# Calculated Fermi velocity and degree of spin polarisation near the Fermi level for crystals that contain nitrogen

For this table I ran the unnamed code with r2SCAN on 11 crystals that contain nitrogen and took their Fermi velocity and degree of spin polarisation near the Fermi level from the output.

| crystal | structure | mean Fermi velocity (×10⁵ m/s) | degree of spin polarisation (%) |
|---|---|---|---|
| CrN | rock salt | 2.628 | 72 |
| ZrVN2 | Pmm2 | 2.625 | 75 |
| ZrCrN2 | P4/mmm | 6.010 | 39 |
| MgVN2 | P3m1 | 1.205 | 100 |
| TiCrCN | R3m | 3.718 | 52 |
| TiPbN2 | P-6m2 | 2.989 | 59 |
| ZrVN2 | P-3m1 | 3.474 | 53 |
| ZrCrN2 | P-3m1 | 5.272 | 22 |
| Ni2BrN | P-6m2 | 1.503 | 44 |
| Cr2CN | P4/mmm | 2.760 | 66 |
| ZrVN2 | P4/mmm | 4.075 | 52 |

- There is a loose tendency for crystals with a higher degree of spin polarisation near the Fermi level to have a lower Fermi velocity.
- One case that goes against this is TiPbN2 and Ni2BrN: TiPbN2 has the higher degree of spin polarisation near the Fermi level of the two (59 % against 44 %), yet its Fermi velocity of 2.989 ×10⁵ m/s is higher than the 1.503 ×10⁵ m/s of Ni2BrN.
- MgVN2 comes out on top in degree of spin polarisation near the Fermi level at 100 %, while ZrCrN2 (P-3m1) sits at the bottom with 22 %.
- Among the 4 crystals that contain vanadium, the mean degree of spin polarisation near the Fermi level is 70 %, compared with 51 % for the remaining ones.